**Change in volume per atom and substitution energy of tin-doped crystals**

Calculations with MACE-MPA-0 in MACE 0.3.16 give the change in volume per atom and substitution energy of 7 tin-doped crystals, collected in the table below.

| crystal | crystal structure | defect | change in volume (%) | substitution energy (eV) |
|---|---|---|---|---|
| Al4C3 | R-3m | Sn-doped, cell of 28 atoms | 2.888 | 2.32 |
| Ga2In5As7 | R3m | Sn-doped, cell of 42 atoms | 1.369 | 0.78 |
| Al6SbAs4P | Cm | Sn-doped, cell of 24 atoms | 1.230 | 0.87 |
| Nb2GaC | P6_3/mmc | Sn-doped, cell of 32 atoms | 1.125 | 0.50 |
| Ga3AlAs4 | P3m1 | Sn-doped, cell of 32 atoms | 0.850 | 1.03 |
| Ti | P6/mmm | Sn-doped, cell of 36 atoms | 0.115 | −0.88 |
| Li3TlTe3 | Pm-3m | Sn-doped, cell of 28 atoms | −0.903 | −0.59 |

Where the change in volume per atom is larger, the substitution energy is mostly higher too. The tendency has exceptions, among them Sn-doped Ga2In5As7 and Sn-doped Ga3AlAs4. Although the change in volume per atom of Sn-doped Ga2In5As7 is larger, at 1.369 % against 0.850 %, its substitution energy is lower: 0.78 eV against 1.03 eV. Looking at substitution energy alone, Sn-doped Al4C3 leads with 2.32 eV, and Sn-doped Ti trails with −0.88 eV. The defects are taken as neutral, with energies for atoms exchanged with the pure elements.